## Calculated bulk modulus, density, longitudinal speed of sound and Debye temperature of crystals of 5 elements

This table holds 8 crystals of 5 elements. For each one it gives the bulk modulus, density, longitudinal speed of sound and Debye temperature, as calculated with PET-OMat-S+D3(BJ) in UPET 0.3.1.

```
crystal,structure,bulk modulus (GPa),density (g/cm³),longitudinal speed of sound (km/s),elastic Debye temperature (K)
ScZnCdCuS4,I-4,72.5,4.049,4.8,243.60
AlGa3InAsP4,Cm,76.4,4.217,5.6,378.13
Mg2ZnAl3Sb3Te3,Cm,47.0,4.323,4.2,234.99
AlGaIn3AsP4,Cm,69.2,4.479,5.1,323.68
ScAl2Ga2InN6,Cm,164.8,4.966,7.4,581.32
ZnBeCdHgS4,Cm,66.8,5.167,4.3,254.15
Cd3HgTe2SeS,Cm,41.5,6.108,3.1,157.55
InBi2SbTe4Se2,Cm,36.3,7.219,2.9,163.46
```

ScAl2Ga2InN6 has the highest bulk modulus in the table, 164.8 GPa. InBi2SbTe4Se2 has the lowest, 36.3 GPa. The longitudinal speed of sound and the bulk modulus tend to rise together. A higher longitudinal speed of sound usually comes with a higher bulk modulus. Among the departures from this tendency is AlGaIn3AsP4. Its longitudinal speed of sound of 5.1 km/s exceeds the 4.8 km/s of ScZnCdCuS4, whereas its bulk modulus (69.2 GPa) is lower than the 72.5 GPa found for ScZnCdCuS4. The bulk modulus averages 103.5 GPa over the 3 crystals that contain gallium. Over the other crystals it averages 52.8 GPa.